## Computed surface energy and mean nearest-neighbour distance of films with (10-10) faces

The following table holds the surface energy and mean nearest-neighbour distance of 12 films with (10-10) faces. All values come from calculations with PET-OMAD-S in UPET.

```
crystal,crystal structure,film,surface energy (J/m²),mean nearest-neighbour distance (Å)
BaMo3Se3(10-10),P6_3/m,7.7 Å,0.32,2.6965
AuSn(10-10),NiAs type,15.3 Å,0.66,2.7956
GaP(10-10),wurtzite,13.4 Å,0.76,2.3217
RhTe2(10-10),CdI2 type,10.2 Å,0.81,2.5955
Al(10-10),P6_3/mmc,4.9 Å,0.89,2.7524
BaCu4As2(10-10),R-3m,4.8 Å,0.95,2.4953
Pd2Si(10-10),P-62m,22.4 Å,1.69,2.4365
IrRu(10-10),P-3m1,4.7 Å,2.91,2.5766
Zr3HfNb2C3N3(10-10),P31m,9.5 Å,2.98,2.1401
Ru(10-10),hcp,14.0 Å,3.19,2.6106
Mo2C(10-10),P-31m,4.5 Å,3.28,2.0381
TaNbC2(10-10),R-3m,5.5 Å,3.57,2.0515
```

In most cases a larger mean nearest-neighbour distance comes with a lower surface energy. A comparison of Ru(10-10) and GaP(10-10) runs against this tendency. Ru(10-10) has the larger mean nearest-neighbour distance of the two (2.6106 Å against 2.3217 Å), while its surface energy (3.19 J/m²) is higher than that of GaP(10-10) (0.76 J/m²).

Close values of the mean nearest-neighbour distance (2.5955 Å for RhTe2(10-10), 2.6106 Å for Ru(10-10)) do not bring close values of the surface energy, which are 0.81 J/m² and 3.19 J/m². The mean nearest-neighbour distance spans from 2.0381 Å for Mo2C(10-10) to 2.7956 Å for AuSn(10-10).